Each row holds one of 13 crystals that contain tantalum, together with its minimum optical phonon frequency, formation energy and maximum zone-centre phonon frequency without LO shift. The values come from RPBE calculations run in SIESTA.

```
crystal    structure  min. optical phonon at Γ (cm⁻¹)  formation energy (eV/atom)  max. phonon at Γ, no LO shift (cm⁻¹)
TaSiC2         P-4m2                              194                      0.1651                                   706
TaMo7           C2/m                              135                     -0.0646                                   255
TaWMo2          P2/m                              142                     -0.0852                                   231
TaAl2         P6/mmm                              112                     -0.1354                                   370
TaNbC2        P4/mmm                              172                     -0.6543                                   589
KNaTa2S6      P4/mmm                              -64                     -0.9557                                   412
TaIrO4        P2_1/c                             -120                     -1.7806                                   769
TaNbAg2O6         R3                               56                     -1.8723                                   869
Cs2TaNbO6     P4/mmm                             -410                     -2.3257                                   615
Na2TaNbO6     P4/mmm                             -188                     -2.5710                                   842
KNaTa2O6      P4/mmm                              -89                     -2.5917                                   829
TaVO4         P2_1/c                              -39                     -2.6058                                   799
Ta2O5           Cmmm                              -87                     -2.7279                                   822
```

Sorting by formation energy brings out a trend: the minimum optical phonon frequency is mostly higher where the formation energy is higher, even if not in every case. For TaIrO4 and TaVO4 the tendency is reversed: formation energy -1.7806 eV/atom against -2.6058 eV/atom, minimum optical phonon frequency -120 cm⁻¹ against -39 cm⁻¹, so TaIrO4 has the higher formation energy but the lower minimum optical phonon frequency. Of the entries, 7 contain oxygen. Their mean formation energy is -2.3536 eV/atom, while the remaining crystals average -0.2883 eV/atom. The highest formation energy in the table belongs to TaSiC2, at 0.1651 eV/atom, and the lowest to Ta2O5, at -2.7279 eV/atom.

In the phonon table, negative frequencies stand for imaginary ones. An imaginary frequency means the structure is not stable in this form.